**Calculated transverse speed of sound and shear modulus of crystals that contain niobium**

For 8 crystals that contain niobium, the transverse speed of sound and shear modulus given here were obtained from MACE-MPA-0 calculations carried out with MACE 0.3.16.

| crystal | structure | transverse speed of sound (km/s) | shear modulus (GPa) |
|---|---|---|---|
| TaNbCu2O6 | R-3 | 3.0 | 65 |
| NbVSiC | R3m | 3.4 | 66 |
| Ta2NbSb | Ama2 | 2.5 | 84 |
| Lu2TaNbO8 | C2 | 2.9 | 70 |
| La3Y3TaNbS14 | P1 | 2.3 | 23 |
| NbAlCo2 | P4/mmm | 3.4 | 87 |
| Nb3CN2 | Amm2 | 3.4 | 85 |
| TaNbAl2Fe4 | R-3m | 3.8 | 125 |

The shear modulus and the transverse speed of sound tend to rise together: where the shear modulus is higher, the transverse speed of sound is mostly higher too. The tendency does not hold for every pair. Ta2NbSb has the higher shear modulus (84 GPa against 65 GPa for TaNbCu2O6), yet its transverse speed of sound of 2.5 km/s is lower than that of TaNbCu2O6, at 3.0 km/s. Similar shear moduli, 84 GPa for Ta2NbSb and 85 GPa for Nb3CN2, go here with distinctly different transverse speeds of sound, 2.5 km/s and 3.4 km/s.